PET-OMat-S calculations in UPET give the Debye temperature and Poisson's ratio of the 7 crystals that contain silver listed here.

| crystal | structure | elastic Debye temperature (K) | Poisson's ratio |
|---|---|---|---|
| TaAgO3 | cubic perovskite | 438.9 | 0.3197 |
| NbCoAg | Imma | 341.1 | 0.3294 |
| AgIrWMo | Pmm2 | 340.0 | 0.3194 |
| Ag4Pt | R-3m | 217.0 | 0.3629 |
| Cu3Ag3Sn2 | P2_1/m | 201.7 | 0.3811 |
| NiAgPdSn | Amm2 | 201.3 | 0.4114 |
| Ag2HgSnSe2S2 | Amm2 | 177.0 | 0.3543 |

Crystals with a higher Debye temperature mostly have a lower Poisson's ratio. Exceptions exist. For Cu3Ag3Sn2, the Debye temperature is 201.7 K and the Poisson's ratio 0.3811, for Ag2HgSnSe2S2 they are 177.0 K and 0.3543, so the Debye temperature of Cu3Ag3Sn2 is higher while its Poisson's ratio is higher. The Debye temperature is highest for TaAgO3 and lowest for Ag2HgSnSe2S2, at 438.9 K and 177.0 K. The mean Debye temperature is 193.3 K among the 3 crystals that contain tin and 334.2 K among the rest.